This table covers 16 crystals of space group R-3m. It gives their volume per atom and density, calculated with PBEsol. The program was the unnamed code. The mean atomic mass is not a calculated result. It follows from the formula.

```
crystal,volume per atom (Å³),mean atomic mass (u),density (g/cm³)
K4PdPt,36.10,76,3.51
Ba2N,33.26,96,4.80
Pb4SeS3,26.36,125,7.91
ZnPb6S7,24.13,109,7.54
AlIn,21.18,71,5.56
RbBiF4,18.16,62,5.64
GeP3,17.03,41,4.03
NiAg,13.55,83,10.20
NbAuN2,13.07,79,10.09
NiMo,13.03,77,9.85
Ca2Ir3O8,12.87,60,7.79
MgGa3Ni4,12.19,59,7.97
LiInO2,10.87,38,5.87
Zr4GeO10,10.50,40,6.30
NaCoO2,9.26,28,5.11
Al2CuB6,8.40,20,4.01
```

As a rule, the mean atomic mass is higher where the volume per atom is larger. The rule is not strict. Not every pair fits. For K4PdPt the volume per atom is 36.10 Å³ and the mean atomic mass is 76 u. For ZnPb6S7 they are 24.13 Å³ and 109 u. The mean atomic mass of K4PdPt is lower, although its volume per atom is larger. The mean volume per atom is 10.88 Å³ for the 4 crystals that contain oxygen, and 19.70 Å³ for the rest. K4PdPt has the largest volume per atom in the table, 36.10 Å³. Al2CuB6 has the smallest volume per atom, 8.40 Å³.